Degree of spin polarisation near the Fermi level, density of states near the Fermi level and maximum atomic spin moment of crystals that contain oxygen

For 6 crystals that contain oxygen, the degree of spin polarisation near the Fermi level, density of states near the Fermi level and maximum atomic spin moment given below were obtained from AM05+U calculations performed with VASP. The structures entering these calculations had been optimized with PBEsol. Only the mean atomic mass is taken directly from the formula rather than from the calculations.

| crystal | mean atomic mass (u) | degree of spin polarisation (%) | DOS within 0.2 eV of the Fermi level (states/eV per atom) | max. spin moment of an atom (μB) |
|---|---|---|---|---|
| Ba2MnFeO6 (P4/mmm) | 48 | 28.83 | 0.36 | 3.7 |
| Ba2VCoO6 (Pmm2) | 48 | 29.24 | 0.14 | 2.7 |
| Ba2VFeO6 (Pmm2) | 48 | 69.24 | 0.08 | 4.2 |
| Ba2MnCrO6 (P4/mmm) | 48 | 97.41 | 0.40 | 3.3 |
| Ba2VMnO6 (P4/mmm) | 48 | 98.46 | 0.13 | 3.6 |
| TiCrO3 (R3c) | 30 | 99.82 | 0.37 | 3.2 |

Of all entries, TiCrO3 shows the highest degree of spin polarisation near the Fermi level, 99.82 %, and Ba2MnFeO6 the lowest, 28.83 %. The data indicate an inverse tendency: where the mean atomic mass is higher, the degree of spin polarisation near the Fermi level is mostly lower.